### The density of states near the Fermi level and work function of films that contain titanium

Here we look at 11 films that contain titanium. For each one, the table gives the density of states near the Fermi level and work function as calculated with WC using Quantum ESPRESSO. Before these calculations, the crystal structures had been relaxed with r2SCAN.

| crystal | crystal structure | film | DOS within 0.2 eV of the Fermi level (states/eV per atom) | work function (eV) |
|---|---|---|---|---|
| Ti2Mo3(100) | C2/m | 12.7 Å | 1.2 | 3.5 |
| TiMoSi2(100) | Pmn2_1 | 7.9 Å | 0.7 | 4.4 |
| TiGe2(010) | Fddd | 10.7 Å | 0.5 | 4.6 |
| TiAl2(001) | I4_1/amd | 12.1 Å | 0.5 | 4.3 |
| TiVCN(110) | P4/mmm | 10.4 Å | 0.6 | 3.8 |
| TiSb2(101) | I4/mcm | 10.8 Å | 0.7 | 4.3 |
| TiMo(010) | Cmmm | 9.3 Å | 1.2 | 4.7 |
| TiCoSiGe(100) | Pmn2_1 | 3.8 Å | 1.1 | 4.6 |
| TiC(001) | rock salt | 10.7 Å | 0.2 | 4.7 |
| TiAlNi2(110) | Heusler | 4.1 Å | 1.1 | 4.3 |
| TiAu4(110) | I4/m | 9.1 Å | 0.8 | 5.0 |

Looking down the column, TiAu4(110) has the largest work function in the table (5.0 eV), while Ti2Mo3(100) has the smallest (3.5 eV). Next, look at density of states near the Fermi level against work function. Here the values do not follow any clear pattern.